**Minimum direct gap, formation energy and mean nearest-neighbour distance of crystals that contain calcium**

The table lists the minimum direct gap, formation energy and mean nearest-neighbour distance of 12 crystals that contain calcium, calculated with PBEsol+D3 in SIESTA 5.4.2. The column for mean atomic mass is derived from the formula rather than from the calculations.

```
crystal,structure,minimum direct gap (eV),mean atomic mass (u),formation energy (eV/atom),mean nearest-neighbour distance (Å)
Ca2MgZnI2N2,Cmm2,0.6,56,-0.989,2.267
Ca2MgCdI2N2,Cmm2,0.6,62,-0.954,2.338
Ca2MgHgI2N2,Cmm2,0.8,73,-0.937,2.332
Ca2ZnN2,I4/mmm,0.9,35,-1.073,2.046
Ca2AsBr,R-3m,1.7,59,-1.830,2.918
SrCaO4,I422,2.9,32,-2.121,1.838
CaCdF4,Pmmn,4.3,38,-3.210,2.336
CaCO3,R-3c,5.0,20,-2.392,1.507
CaF2,rutile,6.8,26,-4.188,2.226
CaF2,Pnnm,6.8,26,-4.188,2.226
CaF2,fluorite,7.5,26,-4.302,2.345
CaF2,Pnma,7.8,26,-4.274,2.292
```

There is a tendency for the minimum direct gap to be smaller where the formation energy is higher. Ca2MgHgI2N2 and Ca2MgZnI2N2 go against this tendency. The formation energy of Ca2MgHgI2N2 is higher (-0.937 eV/atom against -0.989 eV/atom), while its minimum direct gap is larger: 0.8 eV against 0.6 eV. A mean minimum direct gap of 6.6 eV is found for the 5 crystals that contain fluorine, against 1.8 eV for all other entries.